# Results for crystals of space group F-43m: band gaps

Listed below are 13 crystals of space group F-43m together with their band gaps, as calculated with HSE06@PBE using GPAW. The structures were taken from an earlier relaxation with r2SCAN. The column with the mean atomic mass is derived from the formula and not from any calculation.

```
crystal	mean atomic mass (u)	band gap (eV)
Cd2TeSe	107.85	0.9
MgIn4CdSe8	87.70	1.2
BaNaHfBiO6	64.38	3.2
CsKAgSbCl6	61.43	2.2
BaSrZrSnO6	53.09	6.1
CsRbAl2Cl6	48.50	2.9
Zn4SiSnO8	38.31	3.2
SrCaOsH6	36.00	3.8
SnSiO4	35.13	4.9
MgGa2N2F2	32.82	1.4
ZrSiO4	30.55	6.5
SiGeO4	27.45	6.3
NaClO4	20.41	6.3
```

Of all entries, ZrSiO4 shows the largest band gap and Cd2TeSe the smallest, with values of 6.5 eV and 0.9 eV. For most pairs of crystals, the one with the higher mean atomic mass has the smaller band gap. One counterexample is BaSrZrSnO6, whose mean atomic mass of 53.09 u is higher than that of MgGa2N2F2 (32.82 u). Its band gap of 6.1 eV is nevertheless larger than the 1.4 eV found for MgGa2N2F2. A mean band gap of 5.2 eV is found for the 7 crystals that contain oxygen, compared with 2.1 eV for the rest. The calculations say nothing about whether these crystals can all be made. Some of them exist only on paper.